**Films with (001) faces: mean nearest-neighbour distance, electron affinity, ionisation energy and surface energy**

I calculated the mean nearest-neighbour distance, electron affinity, ionisation energy and surface energy for 12 films with (001) faces with PBE, using the unnamed plane-wave code, and put the results in the table below.

```
crystal      crystal structure    film  mean nearest-neighbour distance (Å)  electron affinity (eV)  ionisation energy (eV)  surface energy (J/m²)
CaBr2(001)              rutile   6.6 Å                                 2.81                     2.2                    6.24                    0.3
PdTe2(001)                Pa-3   6.8 Å                                 2.72                     4.7                    4.87                    0.2
LiBr(001)            rock salt   8.3 Å                                 2.68                     1.8                    6.60                    0.1
HfSe2(001)              P2_1/c   9.9 Å                                 2.58                     4.3                    5.31                    0.6
TaTeS(001)               F-43m  10.6 Å                                 2.55                     4.7                    4.70                    0.2
AgP2(001)               P2_1/c  14.5 Å                                 2.29                     4.9                    5.15                    0.9
HfO2(001)               P2_1/c   5.3 Å                                 1.99                     2.8                    7.04                    1.1
AgReO4(001)             I4_1/a   5.8 Å                                 1.87                     5.0                    7.47                    0.1
GeO2(001)               rutile   7.3 Å                                 1.85                     6.6                    7.05                    2.0
MgGeO3(001)               C2/m  17.2 Å                                 1.81                     4.8                    6.26                    1.2
SiO2(001)             P4_2/mnm   6.7 Å                                 1.72                     4.6                    6.89                    2.7
SiGeO4(001)               P2_1   7.1 Å                                 1.63                     5.2                    8.08                    1.4
```

There is a general tendency for the surface energy to be lower where the mean nearest-neighbour distance is larger, with some exceptions. One exception is HfSe2(001) compared with AgReO4(001): the mean nearest-neighbour distance of HfSe2(001) is larger (2.58 Å against 1.87 Å), but its surface energy is higher, at 0.6 J/m² against 0.1 J/m². Compare AgReO4(001) (mean nearest-neighbour distance 1.87 Å, surface energy 0.1 J/m²) with GeO2(001) (mean nearest-neighbour distance 1.85 Å, surface energy 2.0 J/m²): close in the first, clearly apart in the second. Split the table by whether the crystals contain oxygen: the 6 that do average 1.4 J/m² in surface energy, the others 0.4 J/m².